### Calculated values of net spin moment per atom and formation energy for crystals of three elements

For 13 crystals of three elements, we calculated the net spin moment per atom and formation energy with LDA, using GPAW. The results are given below. The mean atomic mass follows from the formula alone and does not depend on the calculations.

<table>
<tr><th>crystal</th><th>mean atomic mass (u)</th><th>net moment per atom (μB)</th><th>formation energy (eV/atom)</th></tr>
<tr><td>MnPdSi (P-62m)</td><td>63.1</td><td>0.99</td><td>-0.3454</td></tr>
<tr><td>Mn3CoNi8 (P4/mmm)</td><td>57.8</td><td>0.96</td><td>-0.0160</td></tr>
<tr><td>Cr2CuSe4 (spinel)</td><td>69.1</td><td>0.73</td><td>-0.3923</td></tr>
<tr><td>CaMnO3 (Pnma)</td><td>28.6</td><td>0.60</td><td>-2.6010</td></tr>
<tr><td>MnNi6Sn (P4/mmm)</td><td>65.7</td><td>0.49</td><td>-0.1200</td></tr>
<tr><td>V2CuSe4 (spinel)</td><td>68.8</td><td>0.41</td><td>-0.5419</td></tr>
<tr><td>Co3Cu3Sn2 (R3m)</td><td>75.6</td><td>0.40</td><td>0.1747</td></tr>
<tr><td>CrFe3Ge8 (C222)</td><td>66.7</td><td>0.29</td><td>-0.1450</td></tr>
<tr><td>CaFeH3 (cubic perovskite)</td><td>19.8</td><td>0.18</td><td>-0.5183</td></tr>
<tr><td>TiAlNi (Amm2)</td><td>44.5</td><td>0.11</td><td>-0.5092</td></tr>
<tr><td>RbNiF3 (cubic perovskite)</td><td>40.2</td><td>0.00</td><td>-2.3141</td></tr>
<tr><td>Mn4Hg3Pd (Im-3m)</td><td>116.0</td><td>0.00</td><td>0.3746</td></tr>
<tr><td>RbMnF3 (cubic perovskite)</td><td>39.5</td><td>0.00</td><td>-2.5850</td></tr>
</table>

Although their formation energy is almost equal, at -2.6010 eV/atom for CaMnO3 and -2.5850 eV/atom for RbMnF3, the two differ clearly in net spin moment per atom: 0.60 μB against 0.00 μB. Across these crystals, the net spin moment per atom does not follow the formation energy in any clear way.